Each row of the table is one of 6 point defects in crystals that contain indium. The columns hold defect formation energy, outward shift of the neighbours, density of states near the Fermi level and maximum shift of a host atom, and these were computed in VASP with r2SCAN.

```
crystal     crystal structure                                                     defect  defect formation energy (eV)  mean outward shift of neighbours (Å)  DOS within 0.4 eV of the Fermi level (states/eV per atom)  max. shift of a host atom (Å)
Al3In3P2N4               P3m1  In-on-Al antisite (next to 3 N and 1 P), cell of 36 atoms                          0.82                                  0.24                                                       0.07                          0.257
Ga2InAu2             P6_3/mmc                        Au-on-Ga antisite, cell of 30 atoms                          0.60                                  0.16                                                       0.32                          0.197
Zr2InC               P6_3/mmc                        Zr-on-In antisite, cell of 32 atoms                          1.57                                  0.01                                                       0.43                          0.051
LaIn3              Cu3Au type                               In vacancy, cell of 31 atoms                          0.67                                 -0.02                                                       0.47                          0.039
Li3In                  I4/mmm                 Li vacancy (site 1 of 2), cell of 31 atoms                          1.10                                 -0.06                                                       0.37                          0.136
GaInTe2                  R-3m                               Te vacancy, cell of 27 atoms                          1.64                                 -0.29                                                       0.39                          0.770
```

The Te vacancy in GaInTe2 has the largest maximum shift of a host atom in the table, 0.770 Å. At the other end, the In vacancy in LaIn3 has the smallest maximum shift of a host atom, 0.039 Å. Sorting the rows by maximum shift of a host atom reveals a pattern. Crystals whose maximum shift of a host atom is larger tend to have a density of states near the Fermi level that is lower, though not in every case. The tendency does not hold everywhere. Take the Te vacancy in GaInTe2 and the Au-on-Ga antisite in Ga2InAu2. The maximum shift of a host atom of the Te vacancy in GaInTe2 is 0.770 Å and that of the Au-on-Ga antisite in Ga2InAu2 is 0.197 Å, so the Te vacancy in GaInTe2 has the larger maximum shift of a host atom. Even so, the density of states near the Fermi level of the Te vacancy in GaInTe2 is higher than that of the Au-on-Ga antisite in Ga2InAu2, 0.39 states/eV per atom compared with 0.32 states/eV per atom.

The defects have no charge. When atoms are added or removed, they are exchanged with the pure elements, and the energies are given on that basis.